Below are 12 crystals that contain hafnium with their maximum zone-centre phonon frequency without LO shift, Fermi velocity and density of states near the Fermi level, each calculated with PBE using CP2K 2026.2.

```
crystal  structure  max. phonon at Γ, no LO shift (cm⁻¹)  mean Fermi velocity (×10⁵ m/s)  DOS within 0.2 eV of the Fermi level (states/eV per atom)
ZrHfSiC     P4/mmm                                 462.3                           4.360                                                       0.19
ZrHfAsC     P4/mmm                                 372.1                           7.376                                                       0.32
HfGeN2      P4/mmm                                 411.5                           7.000                                                       0.35
HfNbCN      P4/mmm                                 557.6                           7.760                                                       0.36
HfSiGe2      P-4m2                                 317.9                           3.132                                                       0.45
HfSi2         Immm                                 274.8                           5.836                                                       0.56
HfNbSi2       R-3m                                 373.1                           4.042                                                       0.56
Hf2AlCu     P4/mmm                                 287.7                           3.680                                                       0.64
YHf2Nb        Pmm2                                 160.1                           2.716                                                       1.01
HfAl       WC type                                 292.3                           3.796                                                       1.09
HfIn     CsCl type                                 137.3                           3.794                                                       1.29
ZrHf          Cmmm                                  87.6                           3.517                                                       1.60
```

In general, crystals with a higher density of states near the Fermi level have a lower maximum zone-centre phonon frequency without LO shift, although the relation is only approximate. One exception is HfNbCN, with a density of states near the Fermi level of 0.36 states/eV per atom and a maximum zone-centre phonon frequency without LO shift of 557.6 cm⁻¹, compared with ZrHfAsC, with a density of states near the Fermi level of 0.32 states/eV per atom and a maximum zone-centre phonon frequency without LO shift of 372.1 cm⁻¹. Its density of states near the Fermi level is higher, but its maximum zone-centre phonon frequency without LO shift is higher. The 3 crystals that contain carbon have a mean maximum zone-centre phonon frequency without LO shift of 464.0 cm⁻¹, and the others one of 260.3 cm⁻¹.